The values of maximum shift of a host atom and outward shift of the neighbours shown here for 7 point defects in crystals that contain oxygen were obtained from calculations with SevenNet-l3i5, run in SevenNet 0.13.0.

| crystal | crystal structure | defect | max. shift of a host atom (Å) | mean outward shift of neighbours (Å) |
|---|---|---|---|---|
| LuGaO3 | Cm | Ga vacancy (4-fold site), cell of 29 atoms | 0.49 | 0.293 |
| PbCO4 | I4_1md | O vacancy (1-fold site), cell of 23 atoms | 0.81 | -0.587 |
| La2O3 | P-3m1 | O vacancy (4-fold site), cell of 29 atoms | 0.20 | 0.047 |
| BaSrIn2O5 | Cc | Ba-on-Sr antisite, cell of 36 atoms | 0.22 | 0.089 |
| MgCdSn2O6 | R3 | Cd vacancy, cell of 39 atoms | 0.15 | 0.060 |
| Mg2Al3InO8 | Cm | O vacancy (site 6 of 8), cell of 55 atoms | 0.69 | 0.126 |
| BaSrHfTiO6 | F-43m | Ba vacancy, cell of 39 atoms | 0.08 | 0.061 |

Among these crystals, the Ga vacancy in LuGaO3 has the largest outward shift of the neighbours, 0.293 Å, and the O vacancy in PbCO4 has the smallest, -0.587 Å. The maximum shift of a host atom and the outward shift of the neighbours vary largely independently of one another across the table.